## Values of density and volume per atom for a set of crystals that contain germanium

Here are 10 crystals that contain germanium with their density and volume per atom, calculated with PBEsol+SOC using the unnamed code. As for the mean atomic mass, that is taken from the formula rather than calculated.

| crystal | density (g/cm³) | volume per atom (Å³) | mean atomic mass (u) |
|---|---|---|---|
| PtGe (I-4m2) | 13.3 | 16.71 | 134 |
| GePb3C2 (P3m1) | 9.1 | 21.89 | 120 |
| GeTe (rock salt) | 6.5 | 25.76 | 100 |
| GeSn (I-4m2) | 7.0 | 22.60 | 96 |
| InGe (I-4m2) | 7.0 | 22.08 | 94 |
| GeSnSe2 (R-3m) | 6.1 | 23.82 | 87 |
| GaGe (I-4m2) | 6.5 | 18.14 | 71 |
| Cu2HgGeS4 (I-42m) | 5.7 | 19.41 | 66 |
| SiGe (I-4m2) | 5.0 | 16.64 | 50 |
| GeO2 (P3_121) | 4.2 | 13.63 | 35 |

Of all the crystals here, PtGe has the highest density (13.3 g/cm³) and GeO2 the lowest (4.2 g/cm³). On the whole, the mean atomic mass rises with the density in this table.

InGe doesn't follow this. Its density is higher than that of GeTe (7.0 g/cm³ against 6.5 g/cm³), yet its mean atomic mass, 94 u, is lower than the 100 u of GeTe. Because density is mean atomic mass over volume per atom, the larger volume per atom of GeTe (25.76 Å³, against 22.08 Å³ for InGe) outweighs its heavier atoms. That is why GeTe is the less dense one.